Below are density and density of states near the Fermi level for 8 crystals of space group P6/mmm. These are calculated values, obtained with r2SCAN in GPAW.

| crystal | density (g/cm³) | DOS within 0.2 eV of the Fermi level (states/eV per atom) |
|---|---|---|
| BaRu2 | 7.292 | 0.831 |
| LaAu2 | 12.031 | 0.748 |
| LaPb2 | 9.633 | 0.633 |
| BaSi2 | 4.215 | 0.603 |
| TlSb2 | 8.599 | 0.484 |
| TlBi2 | 10.724 | 0.468 |
| TlAs2 | 8.539 | 0.431 |
| BaC2 | 6.993 | 0.267 |

No clear link between the density of states near the Fermi level and the density is seen here. Down the group, with only one element changed, the density rises steadily: TlAs2 8.539 g/cm³, TlSb2 8.599 g/cm³, TlBi2 10.724 g/cm³.